For 14 point defects in crystals that contain oxygen, the distance to the site's neighbours, change in volume per atom, maximum atomic spin moment and maximum gap near the Fermi level were calculated with r2SCAN, using the unnamed code, and are collected in the table below.

| crystal | crystal structure | defect | mean distance to neighbours (Å) | change in volume (%) | max. spin moment of an atom (μB) | max. gap near the Fermi level (eV) |
|---|---|---|---|---|---|---|
| CaGe2O5 | P-1 | In-doped, cell of 32 atoms | 2.1218 | 4.53 | 0.28 | 3.28 |
| TiZnO3 | R3c | Bi-doped, cell of 40 atoms | 2.1406 | 3.34 | 0.14 | 1.45 |
| HfO2 | Pca2_1 | 12.5% Y | 2.2932 | 2.75 | 0.21 | 4.80 |
| Ti3SnO8 | Immm | 12.5% N | 2.0645 | 2.32 | 0.66 | 1.02 |
| LaSc2RuO6 | R3 | 25% Zr | 2.1132 | 1.73 | 0.57 | 1.72 |
| In2Si2O7 | C2/m | Fe-doped, cell of 44 atoms | 1.7975 | 1.12 | 3.03 | 0.97 |
| Ba3Nb2O8 | R-3m | Hf-doped, cell of 26 atoms | 1.9352 | 1.01 | 0.25 | 4.86 |
| Sr2GeO4 | Ama2 | Y-doped, cell of 28 atoms | 2.2044 | 0.58 | 0.19 | 2.25 |
| Na2CO3 | C2/m | 12.5% B | 1.3544 | 0.58 | 0.25 | 4.48 |
| LaYNb2O8 | C2 | 10% Zr | 2.0172 | 0.19 | 0.24 | 4.02 |
| Ca2VO3 | C2/m | Ti-doped, cell of 48 atoms | 2.2162 | 0.16 | 2.32 | 0.64 |
| Sc2O3 | C2/m | Ti-doped, cell of 45 atoms | 2.0833 | -0.51 | 0.68 | 3.07 |
| Bi2SeO2 | I4/mmm | 6.25% Ru | 2.2990 | -0.82 | 3.33 | 0.46 |
| Ga2O3 | C2/m | 12.5% Ni | 1.9752 | -0.92 | 0.89 | 0.78 |

No crystal in the table has a maximum atomic spin moment above that of Bi2SeO2 with 6.25% Ru, which is 3.33 μB, and none has one below that of Bi-doped TiZnO3, which is 0.14 μB. As a tendency, a larger maximum atomic spin moment goes with a smaller maximum gap near the Fermi level. A few crystals may depart from it. Compare Hf-doped Ba3Nb2O8 with Bi-doped TiZnO3: the maximum atomic spin moment is larger for Hf-doped Ba3Nb2O8 (0.25 μB) than for Bi-doped TiZnO3 (0.14 μB), while the maximum gap near the Fermi level of Hf-doped Ba3Nb2O8 (4.86 eV) is larger than that of Bi-doped TiZnO3 (1.45 eV). This is an exception to the tendency.